For 8 crystals that contain yttrium, the minimum optical phonon frequency and Young's modulus listed here come from calculations with PET-MAD-S 1.6, carried out in UPET. One column stands apart: the mean atomic mass is read off the formula, not obtained from the calculations.

<table>
<tr><th>crystal</th><th>min. optical phonon at Γ (cm⁻¹)</th><th>mean atomic mass (u)</th><th>Young's modulus (GPa)</th></tr>
<tr><td>RbY2CuS4 (Cmcm)</td><td>48.1</td><td>56.9</td><td>88.40</td></tr>
<tr><td>Y2Zn8InAg (Pmmm)</td><td>55.2</td><td>77.0</td><td>105.48</td></tr>
<tr><td>Y3Sc2GaN6 (Cm)</td><td>72.1</td><td>42.5</td><td>250.92</td></tr>
<tr><td>Y4Al4SiGe3 (Amm2)</td><td>74.4</td><td>59.1</td><td>137.95</td></tr>
<tr><td>YAg (Cmcm)</td><td>87.8</td><td>98.4</td><td>55.44</td></tr>
<tr><td>YSc2AlN4 (Cm)</td><td>129.9</td><td>32.7</td><td>275.69</td></tr>
<tr><td>YPdGe (half-Heusler)</td><td>130.0</td><td>89.3</td><td>82.53</td></tr>
<tr><td>YAlN2 (P-4m2)</td><td>259.6</td><td>36.0</td><td>114.07</td></tr>
</table>

There is a general trend linking the two properties. Crystals whose Young's modulus is higher mostly have a mean atomic mass that is lower. The comparison between Y2Zn8InAg and RbY2CuS4 breaks the pattern. The Young's modulus is 105.48 GPa for Y2Zn8InAg and 88.40 GPa for RbY2CuS4, but the mean atomic mass of Y2Zn8InAg, 77.0 u, is higher than the 56.9 u found for RbY2CuS4. The Young's modulus spans a range from 55.44 GPa for YAg up to 275.69 GPa for YSc2AlN4.